# Calculated transverse speed of sound, Poisson's ratio, Young's modulus and elastic constant C33 of crystals of space group P-4m2

We report the transverse speed of sound, Poisson's ratio, Young's modulus and elastic constant C33 of 9 crystals of space group P-4m2. The values were obtained from PBEsol calculations in VASP 6.6.1.

\begin{tabular}{lrrrr}
\hline
crystal & transverse speed of sound (km/s) & Poisson's ratio & Young's modulus (GPa) & C33 (GPa) \\
\hline
CsKCdSe2 & 1.4 & 0.349 & 24 & 50 \\
In3AgP2Te2 & 1.9 & 0.338 & 53 & 74 \\
LiIn3P2Te2 & 1.8 & 0.324 & 43 & 53 \\
GaTlSb2 & 1.7 & 0.298 & 52 & 61 \\
NbSi3C4 & 4.8 & 0.305 & 245 & 343 \\
InAuSb2 & 0.9 & 0.442 & 18 & 56 \\
AlInP2 & 3.2 & 0.287 & 98 & 107 \\
AlIn3P4 & 2.9 & 0.289 & 90 & 100 \\
Al2BiAs & 2.4 & 0.272 & 76 & 83 \\
\hline
\end{tabular}

There is a tendency for the Young's modulus to be higher where the transverse speed of sound is higher. A departure from this pattern appears for LiIn3P2Te2 and GaTlSb2. The transverse speed of sound is higher for LiIn3P2Te2 (1.8 km/s) than for GaTlSb2 (1.7 km/s), yet the Young's modulus is lower for LiIn3P2Te2 (43 GPa) than for GaTlSb2 (52 GPa).